## Computed lattice parameter a and density of states near the Fermi level of crystals of the CsCl type

For 16 crystals of the CsCl type, we calculated lattice parameter a and density of states near the Fermi level with PBE+D3(BJ) as implemented in VASP, and the results are collected below.

| crystal | a (Å) | DOS within 0.2 eV of the Fermi level (states/eV per atom) |
|---|---|---|
| SrLi | 4.160 | 1.0 |
| SrMg | 4.117 | 0.9 |
| BaZn | 4.020 | 0.7 |
| SrCd | 3.999 | 0.7 |
| SrHg | 3.944 | 0.6 |
| LaZn | 3.702 | 1.0 |
| LiLu | 3.567 | 1.0 |
| LuAg | 3.518 | 0.5 |
| LuAu | 3.492 | 0.5 |
| CdAg | 3.327 | 0.3 |
| LiIn | 3.320 | 0.3 |
| MgAg | 3.268 | 0.3 |
| InCu | 3.238 | 0.4 |
| LiAg | 3.080 | 0.3 |
| LiAu | 3.046 | 0.3 |
| ZnCu | 2.916 | 0.2 |

The lattice parameter a runs from 2.916 Å for ZnCu up to 4.160 Å for SrLi. The density of states near the Fermi level and the lattice parameter a tend to go up together: where the density of states near the Fermi level is higher, the lattice parameter a is mostly larger as well.

The tendency does not hold for LiLu and BaZn. The density of states near the Fermi level is 1.0 states/eV per atom for LiLu and 0.7 states/eV per atom for BaZn, while the lattice parameter a is 3.567 Å and 4.020 Å respectively, so the lattice parameter a of LiLu is smaller. Likewise, when we compare InCu with CdAg, we see a higher density of states near the Fermi level for InCu (0.4 states/eV per atom vs. 0.3 states/eV per atom) together with a smaller lattice parameter a (3.238 Å vs. 3.327 Å). The 4 crystals that contain strontium have a mean lattice parameter a of 4.055 Å, and the others one of 3.374 Å.